This table reports calculated distance to the site's neighbours, density of states near the Fermi level and maximum atomic spin moment for 13 point defects in crystals that contain silicon. All values come from PBEsol calculations performed in the unnamed plane-wave code.

```
crystal    crystal structure                                                             defect  mean distance to neighbours (Å)  DOS within 0.4 eV of the Fermi level (states/eV per atom)  max. spin moment of an atom (μB)
LaMnSi2                 Cmcm  Ba-doped, −1% biaxial strain in the (010) plane, cell of 32 atoms                           3.2161                                                      0.511                             1.837
ZrCo2Si2              I4/mmm                                          V-doped, cell of 25 atoms                           2.9230                                                      0.607                             0.869
CsEuSi4                 Pmmm                                         In-doped, cell of 24 atoms                           2.6158                                                      1.400                             6.635
WSi2                  I4/mmm                                         Fe-doped, cell of 27 atoms                           2.5726                                                      0.167                             1.374
MoSi2                 I4/mmm                                         Mn-doped, cell of 27 atoms                           2.5623                                                      0.184                             0.463
ZrTiCoSi2              I-4m2                                                           11.1% Ta                           2.5610                                                      0.859                             0.758
Fe11Si5                Pm-3m                                                             10% Sb                           2.5008                                                      0.807                             2.619
CoSi               CsCl type                                                           6.25% Zn                           2.4819                                                      0.716                             0.483
MnCo2Si              Heusler                                         As-doped, cell of 32 atoms                           2.4282                                                      0.394                             2.986
Fe2SiGe                P-6m2                                         Ga-doped, cell of 36 atoms                           2.4277                                                      0.764                             1.296
ThCo2Si2              I4/mmm                                         Ga-doped, cell of 25 atoms                           2.4171                                                      0.779                             0.435
NiSi2               fluorite                                         Mn-doped, cell of 24 atoms                           2.3985                                                      0.291                             3.218
FeCo2Si              Heusler                                         Mn-doped, cell of 32 atoms                           2.3962                                                      0.961                             2.756
```

Of all entries, In-doped CsEuSi4 has the largest maximum atomic spin moment and Ga-doped ThCo2Si2 the smallest maximum atomic spin moment, at 6.635 μB and 0.435 μB respectively. No clear relation between maximum atomic spin moment and density of states near the Fermi level is apparent in this table.